The following 8 crystals of three elements were calculated with PBE+D3(BJ) in SIESTA. The table gives their minimum direct gap and volume per atom. The mean atomic mass is computed from the formula and is not an output of the calculations.

\begin{tabular}{lrrrr}
\hline
crystal & structure & mean atomic mass (u) & minimum direct gap (eV) & volume per atom (Å³) \\
\hline
RbK5Cl6 & C2/m & 41.14 & 5.2 & 31.59 \\
CsRbH2 & R-3m & 55.10 & 2.5 & 29.07 \\
CaCd2As2 & P-3m1 & 82.95 & 0.4 & 23.66 \\
GaInP2 & P3m1 & 61.62 & 0.7 & 23.27 \\
Mg3Ag2S4 & P-43m & 46.32 & 1.3 & 22.34 \\
Zn5CdS6 & P3m1 & 52.64 & 1.9 & 20.11 \\
La2SO2 & P-3m1 & 68.38 & 3.4 & 19.64 \\
Si3SnC4 & Pmm2 & 31.38 & 1.2 & 11.69 \\
\hline
\end{tabular}

Knowing the volume per atom of a crystal here says little about its minimum direct gap. The largest and smallest values of volume per atom are found for RbK5Cl6 (31.59 Å³) and Si3SnC4 (11.69 Å³) respectively.